Point defects in crystals that contain selenium: calculated maximum gap near the Fermi level and maximum shift of a host atom

The maximum gap near the Fermi level and maximum shift of a host atom of 10 point defects in crystals that contain selenium have been calculated with PBE+D3(BJ), using GPAW 26.7.0. The results are collected in the following table.

\begin{tabular}{lrrrr}
\hline
crystal & crystal structure & defect & max. gap near the Fermi level (eV) & max. shift of a host atom (Å) \\
\hline
WMoSe4 & P-6m2 & Mo-on-W antisite, +0.75\% biaxial strain in the (0001) plane, cell of 24 atoms & 0.75 & 0.0 \\
HfSeS & P3m1 & Se-on-S antisite, cell of 27 atoms & 0.49 & 0.0 \\
W2SeS3 & P3m1 & Se-on-S antisite (site 2 of 3), cell of 24 atoms & 0.81 & 0.0 \\
HfSe2 & CdI2 type & Cu interstitial, cell of 28 atoms & 0.28 & 0.0 \\
Mo2SeS3 & Pmn2\_1 & S vacancy (site 2 of 3), cell of 23 atoms & 0.30 & 0.1 \\
Ga2TeSe & P-6m2 & Te-on-Se antisite, cell of 32 atoms & 0.24 & 0.1 \\
CrWSe2S2 & P3m1 & W-on-Cr antisite, cell of 24 atoms & 0.26 & 0.1 \\
WMoSeS3 & P3m1 & Se-on-Mo antisite, cell of 24 atoms & 0.42 & 0.2 \\
GaSe & R3m & Ga vacancy (site 1 of 2), −1\% biaxial strain in the (0001) plane, cell of 27 atoms & 0.66 & 1.2 \\
Ga3InSe2S2 & P3m1 & In vacancy, cell of 31 atoms & 0.93 & 1.6 \\
\hline
\end{tabular}

The smallest maximum gap near the Fermi level was calculated for the Te-on-Se antisite in Ga2TeSe and the largest for the In vacancy in Ga3InSe2S2, with values of 0.24 eV and 0.93 eV respectively. The values show no evident connection between the maximum shift of a host atom and the maximum gap near the Fermi level.